The table lists the longitudinal speed of sound and Debye temperature of 7 crystals of the NiAs type that contain tellurium, all calculated with PBEsol in VASP.

| crystal | longitudinal speed of sound (km/s) | elastic Debye temperature (K) |
|---|---|---|
| CoTe | 4.807 | 328.82 |
| RhTe | 4.512 | 253.46 |
| MnTe | 3.320 | 233.35 |
| LaTe | 3.736 | 202.98 |
| PdTe | 4.010 | 195.91 |
| ZnTe | 3.394 | 159.11 |
| HgTe | 2.740 | 127.80 |

Where the longitudinal speed of sound was higher, the Debye temperature was usually higher too. One counterexample was PdTe, whose longitudinal speed of sound of 4.010 km/s was higher than that of MnTe, at 3.320 km/s. Its Debye temperature, 195.91 K, was nevertheless lower than the 233.35 K found for MnTe. The highest longitudinal speed of sound in the table, 4.807 km/s, was found for CoTe. The lowest, 2.740 km/s, was found for HgTe.